This table holds calculated band gaps on the k-point mesh for 11 crystals of space group C2/c. The method is r2SCAN, the program VASP. The crystal structures come from an earlier relaxation with PBE+U. A gap below 0.1 eV counts as zero. The mean atomic mass is not a calculated result but follows from the formula.

| crystal | mean atomic mass (u) | gap on the k-point mesh (eV) |
|---|---|---|
| TlFeNiF6 | 48 | 1.4 |
| YMnWO6 | 47 | 1.1 |
| Rb2ZnFe2O4 | 46 | 0.0 |
| SrInCoF7 | 39 | 1.9 |
| NaMn2PbF9 | 39 | 0.4 |
| Fe2AgF7 | 35 | 1.3 |
| VSeO4F | 30 | 0.7 |
| KFe2F6 | 29 | 0.0 |
| VNiF5 | 29 | 0.9 |
| NaV2CuO6 | 28 | 1.0 |
| Li2CoF5 | 21 | 1.2 |

Sorting by band gap on the k-point mesh leaves the mean atomic mass without any clear pattern.